### Calculated band gap, density of states near the Fermi level and density across crystals that contain tellurium

Calculations with r2SCAN in VASP supplied the band gap, density of states near the Fermi level and density shown here for 9 crystals that contain tellurium.

```
crystal             band gap (eV)  DOS within 0.2 eV of the Fermi level (states/eV per atom)  density (g/cm³)
In2TeS2 (I4/mmm)            0.000                                                      0.769             5.85
Ga2TeS2 (I4/mmm)            0.000                                                      0.643             5.57
Hg2TeS (Fmmm)               0.000                                                      0.457             8.79
GaIn3Te3Se (Cm)             0.000                                                      0.397             6.50
GaTe (rock salt)            0.000                                                      0.387             6.51
CsTaTe3 (P6_3/mmc)          0.000                                                      0.342             6.18
Zn3SnTe4 (P4/mmm)           0.000                                                      0.263             6.67
Pt2Te2SeS (Pm)              0.000                                                      0.223             9.16
In4TeSeO4 (Cmmm)            0.000                                                      0.199             7.12
```

Sorting by density shows a tendency: the higher the density, the lower the density of states near the Fermi level, with some departures. For Hg2TeS (density 8.79 g/cm³, density of states near the Fermi level 0.457 states/eV per atom) and CsTaTe3 (density 6.18 g/cm³, density of states near the Fermi level 0.342 states/eV per atom), the tendency fails: the higher density belongs to Hg2TeS, yet its density of states near the Fermi level is higher. Mean density: 6.19 g/cm³ for the 3 crystals that contain gallium, 7.29 g/cm³ for the others.